Computed maximum shift of a host atom and defect formation energy of point defects in crystals that contain aluminium

We run UPET with PET-MAD-S 1.6 on 13 point defects in crystals that contain aluminium and report their calculated maximum shift of a host atom and defect formation energy in the table.

```
crystal,crystal structure,defect,max. shift of a host atom (Å),defect formation energy (eV)
Al2RhRu,P4/mmm,"Rh-on-Ru antisite, cell of 32 atoms",0.018,-1.0
AlGa2InP4,I-42m,"Ga-on-In antisite, cell of 32 atoms",0.134,-0.3
AlGa3Bi2As2,P3m1,"Ga-on-Al antisite, cell of 32 atoms",0.021,0.2
TaAl6W,P4/mmm,"W-on-Ta antisite, cell of 32 atoms",0.016,0.6
Mg14AlBi,P-6m2,"Mg vacancy (next to 2 Al and 10 Mg), cell of 31 atoms",0.202,0.9
Li2AlPd,F-43m,"Al vacancy, cell of 63 atoms",0.712,1.2
Al3InPN3,Cm,"N interstitial, cell of 25 atoms",0.913,1.4
Hf4AlN3,P6_3/mmc,"Hf vacancy (6-fold site), cell of 47 atoms",0.100,1.9
TiNbAl6,Cmmm,"Al vacancy (site 2 of 3), cell of 47 atoms",0.072,2.4
Al2S3,R-3c,"Al vacancy, cell of 39 atoms",0.176,2.5
Al4GaSbAs4,R3m,"Ga-on-As antisite (site 3 of 4), cell of 40 atoms",0.034,2.8
Al5GaP6,Pm,"Al interstitial, cell of 25 atoms",0.116,3.1
Sc3Al2N5,C2/m,"N vacancy (next to 1 Al and 5 Sc), cell of 29 atoms",0.079,4.6
```

The maximum shift of a host atom does not follow the defect formation energy in any clear way here.

Each defect is neutral, and its energy counts atoms exchanged with the pure elements.